# Calculated electron affinity and band gap of films with (110) faces

This table contains 10 films with (110) faces. Their electron affinity and band gap were not taken from experiment but calculated with PBE+D3(BJ) in VASP. Relaxed structures from PBEsol served as input for the calculations reported here.

```
crystal         crystal structure                    film  electron affinity (eV)  band gap (eV)
GeO2(110)                  C222_1                  13.2 Å                    6.28           0.70
TlCuSe2(110)                I-42d                   8.3 Å                    4.68           0.20
CuCl(110)                       –  9 Å, Cl at the surface                    4.02           1.19
KNaLi2Te2(110)               Pmma                   4.6 Å                    1.84           2.09
C(110)                    diamond        10.1 Å, H-capped                    1.01           2.07
SiO2(110)                   I-42d                   7.1 Å                    4.46           3.64
GeSn(110)             zinc blende         4.3 Å, H-capped                    3.35           1.52
SiC(110)              zinc blende         6.2 Å, H-capped                    2.73           2.44
GaCuSe2(110)                I-42d                   7.9 Å                    4.00           1.12
KF(110)                 rock salt                   3.8 Å                    1.00           4.81
```

A tendency is seen for the electron affinity to be smaller where the band gap is larger. One deviation is found for SiO2(110) and C(110). The band gap is 3.64 eV for SiO2(110) and 2.07 eV for C(110), while the electron affinity is 4.46 eV and 1.01 eV, so the electron affinity of SiO2(110) is larger despite its larger band gap.